## Crystals that contain sulfur: density, mean nearest-neighbour distance and formation energy

For 13 crystals that contain sulfur, the density, mean nearest-neighbour distance and formation energy were calculated with rev-vdW-DF2, using VASP, and the results are collected in the table. Mean atomic masses were worked out from the formulas and do not depend on the method of calculation.

```
crystal	density (g/cm³)	mean nearest-neighbour distance (Å)	formation energy (eV/atom)	mean atomic mass (u)
ZnGa2S4 (R-3m)	3.866	2.291	-0.76	48
RhSBr (Pmmn)	5.432	2.407	-0.62	72
Pt5Se3S7 (P3m1)	8.438	2.443	-0.44	96
TiNbS4 (P-6m2)	3.897	2.457	-1.27	45
WMoSe2S2 (P3m1)	7.256	2.459	-0.80	84
Y2MgS4 (spinel)	3.210	2.556	-2.07	47
WMoTe3S (P-3m1)	8.223	2.636	-0.30	116
Pt4Te5SeS2 (P3m1)	9.325	2.644	-0.05	130
W4Te7S (Cm)	9.337	2.656	-0.15	138
Sc2Ge2Se3S2 (P-3m1)	4.456	2.681	-1.11	60
Sn8Se7S (Cm)	5.912	2.753	-0.49	96
SnPb3S4 (Pm)	6.906	2.906	-0.64	109
Pb4TeSeS2 (Pm)	7.703	2.945	-0.53	137
```

As a rule, where the formation energy is higher, the density is higher too. The tendency does not hold for RhSBr compared with WMoSe2S2. With −0.62 eV/atom its formation energy is higher than the −0.80 eV/atom of WMoSe2S2, while its density of 5.432 g/cm³ is lower than 7.256 g/cm³. For the 4 crystals that contain tellurium, the formation energy averages −0.26 eV/atom. The others average −0.91 eV/atom. The formation energy spans from −2.07 eV/atom for Y2MgS4 to −0.05 eV/atom for Pt4Te5SeS2.